Using GPAW 26.7.0 with PBE, the density of states near the Fermi level, net spin moment per atom and degree of spin polarisation near the Fermi level were calculated for 6 crystals of space group P4/mmm that contain nitrogen, and the table below presents them side by side. Before these calculations, the crystal structures had been relaxed with a different method, namely PBEsol. The mean atomic mass given in the table is not a result of the calculations but follows directly from the chemical formula.

```json
[
  {"crystal": "MnCu3N", "mean atomic mass (u)": 51.9, "DOS within 0.2 eV of the Fermi level (states/eV per atom)": 0.442, "net moment per atom (μB)": 0.594, "degree of spin polarisation (%)": 52},
  {"crystal": "HfCrCN", "mean atomic mass (u)": 64.1, "DOS within 0.2 eV of the Fermi level (states/eV per atom)": 0.443, "net moment per atom (μB)": 0.549, "degree of spin polarisation (%)": 47},
  {"crystal": "ZrCrCN", "mean atomic mass (u)": 42.3, "DOS within 0.2 eV of the Fermi level (states/eV per atom)": 0.450, "net moment per atom (μB)": 0.543, "degree of spin polarisation (%)": 44},
  {"crystal": "AlInCo6N2", "mean atomic mass (u)": 52.3, "DOS within 0.2 eV of the Fermi level (states/eV per atom)": 0.706, "net moment per atom (μB)": 0.447, "degree of spin polarisation (%)": 20},
  {"crystal": "TiCrCN", "mean atomic mass (u)": 31.5, "DOS within 0.2 eV of the Fermi level (states/eV per atom)": 0.710, "net moment per atom (μB)": 0.370, "degree of spin polarisation (%)": 41},
  {"crystal": "HfRuN2", "mean atomic mass (u)": 76.9, "DOS within 0.2 eV of the Fermi level (states/eV per atom)": 0.676, "net moment per atom (μB)": 0.104, "degree of spin polarisation (%)": 31}
]
```

The net spin moment per atom ranges from 0.104 μB for HfRuN2 up to 0.594 μB for MnCu3N, so these two crystals mark the smallest and the largest net spin moment per atom in the table. If we order the crystals by net spin moment per atom, we see that those with a larger net spin moment per atom mostly also have a higher degree of spin polarisation near the Fermi level, though not in every case. A counterexample is provided by AlInCo6N2, whose net spin moment per atom of 0.447 μB is larger than the 0.370 μB of TiCrCN, while its degree of spin polarisation near the Fermi level (20 %) is nevertheless lower than the 41 % of TiCrCN. Going down a group for one element while keeping the rest fixed, as in TiCrCN 0.370 μB, ZrCrCN 0.543 μB, HfCrCN 0.549 μB, the net spin moment per atom increases steadily.